## Crystals that contain oxygen: band gap and net spin moment per atom

Calculations with r2SCAN in GPAW give the band gap and net spin moment per atom of 6 crystals that contain oxygen, collected in the table below. The mean atomic mass is not a result of the calculations. It follows directly from the chemical formula.

| crystal | band gap (eV) | net moment per atom (μB) | mean atomic mass (u) |
|---|---|---|---|
| ZrMnO3 (R-3) | 2.8 | 0.0 | 38.8 |
| MnSnO3 (R-3) | 1.0 | 0.0 | 44.3 |
| CaMgNi4O8 (I-4) | 0.5 | 0.3 | 30.5 |
| SrCrInO4 (I4mm) | 0.0 | 0.4 | 45.5 |
| BaWMoO6 (P312) | 0.0 | 0.2 | 57.0 |
| Sc3TiO6 (P-62m) | 0.0 | 0.1 | 27.9 |

Where the net spin moment per atom is larger, the band gap is mostly smaller. The tendency has exceptions, among them CaMgNi4O8 and Sc3TiO6. Although the net spin moment per atom of CaMgNi4O8 is larger, at 0.3 μB against 0.1 μB, its band gap is larger: 0.5 eV against 0.0 eV.